Mean nearest-neighbour distance and density of states near the Fermi level of crystals that contain lead, a worked exercise

The table below lists the mean nearest-neighbour distance and density of states near the Fermi level of 12 crystals that contain lead, all calculated with SCAN in VASP 6.6.1.

| crystal | mean nearest-neighbour distance (Å) | DOS within 0.2 eV of the Fermi level (states/eV per atom) |
|---|---|---|
| Mg2Pb (antifluorite) | 2.967 | 0.09 |
| Ge2Pb5C3 (P3m1) | 2.462 | 0.21 |
| La3PbC (Pm-3m) | 2.826 | 0.48 |
| PbC3 (P-4m2) | 1.849 | 0.31 |
| Si3Sn2Pb3 (R3m) | 2.693 | 0.11 |
| GePb (P-3m1) | 2.664 | 0.15 |
| GaPb (R-3m) | 3.194 | 0.43 |
| SiSn2Pb5 (R3m) | 2.817 | 0.20 |
| GeSn2Pb3 (P3m1) | 2.803 | 0.18 |
| GeSnPb2 (P-4m2) | 2.801 | 0.19 |
| Ag2PbPBr (Cmmm) | 2.569 | 0.30 |
| Si4Ge2PbC3 (I-4m2) | 2.085 | 0.09 |

- A near match in mean nearest-neighbour distance between La3PbC and GeSn2Pb3 (2.826 Å against 2.803 Å) does not carry over to the density of states near the Fermi level, which is 0.48 states/eV per atom for La3PbC and 0.18 states/eV per atom for GeSn2Pb3.
- No clear tendency links the mean nearest-neighbour distances to the densities of states near the Fermi level of these crystals.
- Splitting the table, the mean density of states near the Fermi level is 0.13 states/eV per atom for the 3 crystals that contain silicon and 0.26 states/eV per atom for the remaining ones.